### Table of Debye temperature, elastic constant C13 and shear modulus for crystals that contain tin

For 12 crystals that contain tin, the table gives the Debye temperature, elastic constant C13 and shear modulus. The values come from calculations with PET-OMat-S, carried out in UPET.

```
crystal	elastic Debye temperature (K)	C13 (GPa)	shear modulus (GPa)
Mn4Co2SiSn (P-4m2)	465.25	168	85.13
Zr5AuSn3 (P6_3/mcm)	309.64	59	58.02
Si9Sn (R3m)	504.76	36	51.85
LuPtSn2 (P4/mmm)	190.74	72	29.31
CoAuSn2 (R3)	206.62	71	28.54
NiAgSn2 (P-3m1)	222.08	56	27.13
Cd4SnSe5 (I4/mmm)	232.67	34	27.04
Ge2SnPb (P-4m2)	199.46	30	22.76
AuPtSn2 (P-3m1)	160.99	74	21.27
CaCdSn2 (P4/mmm)	199.26	26	19.57
ZnSnSe2 (R-3m)	190.99	42	16.07
NiSnAs2 (R3m)	188.27	50	14.84
```

Among these crystals, Mn4Co2SiSn reaches the highest shear modulus. The crystal with the lowest shear modulus is NiSnAs2. On the whole, the crystals with the higher shear modulus are also those with the higher Debye temperature. The tendency does not hold for LuPtSn2 and Cd4SnSe5. Although the shear modulus is higher for LuPtSn2, at 29.31 GPa compared with 27.04 GPa, its Debye temperature of 190.74 K is lower than the 232.67 K of Cd4SnSe5.